This table covers 10 crystals that contain hafnium. It shows shear modulus and effective electron mass. Each value is a PBEsol result from the unnamed code. These results say nothing about whether the crystals can all be made. Some are known only on paper.

| crystal | structure | shear modulus (GPa) | electron mass (mₑ) |
|---|---|---|---|
| HfMoO5 | Pmc2_1 | 12.9 | 2.19 |
| SrHfO3 | cubic perovskite | 102.5 | 0.46 |
| Hf2N2O | Cmc2_1 | 21.3 | 0.83 |
| Hf2TiO6 | C222 | 8.9 | 1.34 |
| ZrHfTi2O8 | Pm | 23.4 | 1.65 |
| HfTiPb2N4 | Cm | 35.8 | 0.45 |
| Sr2HfPbO6 | Fm-3m | 71.6 | 0.31 |
| HfTiPb2N4 | Pmc2_1 | 35.1 | 0.49 |
| BaSrHf2O6 | P4/mmm | 103.0 | 0.46 |
| Hf2GeSnO8 | Immm | 100.1 | 0.33 |

The largest effective electron mass belongs to HfMoO5 (2.19 mₑ). The smallest effective electron mass belongs to Sr2HfPbO6 (0.31 mₑ). There is a tendency here. Crystals with a larger effective electron mass mostly show a lower shear modulus. Not every crystal fits. BaSrHf2O6 has a larger effective electron mass than Sr2HfPbO6 (0.46 mₑ against 0.31 mₑ), but a higher shear modulus (103.0 GPa against 71.6 GPa). The 3 crystals that contain strontium have a mean effective electron mass of 0.41 mₑ. The others average 1.04 mₑ.